## Computed maximum gap near the Fermi level and maximum atomic spin moment of point defects in crystals that contain tellurium

This entry collects the maximum gap near the Fermi level and maximum atomic spin moment of 6 point defects in crystals that contain tellurium. All values come from LDA calculations run in SIESTA 5.4.2. The crystal structures used here had been relaxed beforehand with PBEsol.

```
crystal,crystal structure,defect,max. gap near the Fermi level (eV),max. spin moment of an atom (μB)
MnCdTe2,Cm,"Te vacancy (next to 1 Cd and 3 Mn), cell of 31 atoms",0.792,4.6
MnZnAl4Te8,C2,"Li interstitial, cell of 29 atoms",0.439,4.2
CrGeTe3,–,"Te-on-Cr antisite, sheet, cell of 30 atoms",0.433,2.9
WTeSe,–,"W-on-Te antisite, sheet, cell of 36 atoms",0.903,1.0
Zn4Te3Se,P-4m2,"Zn vacancy (next to 4 Te), cell of 31 atoms",1.112,0.0
GeSb2Te4,–,"Ge vacancy, sheet, cell of 27 atoms",0.359,0.0
```

No consistent pattern links the maximum atomic spin moment to the maximum gap near the Fermi level among these crystals.